Defect formation energy and outward shift of the neighbours of bismuth vacancies: calculated values

For 15 bismuth vacancies, I calculated the defect formation energy and outward shift of the neighbours with r2SCAN in the unnamed code. The results are in the table below.

```
crystal	crystal structure	defect	defect formation energy (eV)	mean outward shift of neighbours (Å)
Nb6BiSb	Pm-3	Bi vacancy, cell of 31 atoms	4.320	-0.056
BaSrBiCl	P4/mmm	Bi vacancy, cell of 31 atoms	2.937	0.007
SrAgBiSe3	P2_1/m	Bi vacancy, cell of 23 atoms	3.326	0.026
YPdBi	half-Heusler	Bi vacancy, cell of 23 atoms	3.802	0.078
NaTi2BiO6	R3	Bi vacancy, cell of 39 atoms	5.590	0.096
PtBi2	P31m	Bi vacancy (site 3 of 3), cell of 26 atoms	0.900	0.100
Bi2Se	P-3m1	Bi vacancy (site 2 of 4), cell of 35 atoms	1.097	0.157
Bi2Sb2Te5Se	Cm	Bi vacancy (next to 2 Se and 4 Te), cell of 29 atoms	1.981	0.166
Na3Bi	P6_3/mmc	Bi vacancy, cell of 23 atoms	1.857	0.169
KBiS2	R-3m	Bi vacancy, cell of 27 atoms	4.840	0.182
Mg2BiO4	spinel	Bi vacancy, cell of 27 atoms	7.392	0.228
LaNiBi	half-Heusler	Bi vacancy, cell of 23 atoms	3.573	0.228
Bi3SbTe6	–	Bi vacancy (site 3 of 3), sheet, cell of 19 atoms	2.194	0.262
MoBiF6	R-3	Bi vacancy, cell of 31 atoms	1.948	0.263
GeBi2O5	Cmc2_1	Bi vacancy, cell of 31 atoms	7.258	0.403
```

As far as this table shows, the outward shift of the neighbours gives no clear indication of the defect formation energy. Taking separately the 3 crystals that contain oxygen, I find a mean outward shift of the neighbours of 0.242 Å, compared with 0.132 Å for the other crystals. The largest outward shift of the neighbours belongs to the Bi vacancy in GeBi2O5 (0.403 Å), and the smallest outward shift of the neighbours to the Bi vacancy in Nb6BiSb (-0.056 Å).

All defects considered here are neutral. Their energies are given for atoms exchanged with the pure elements.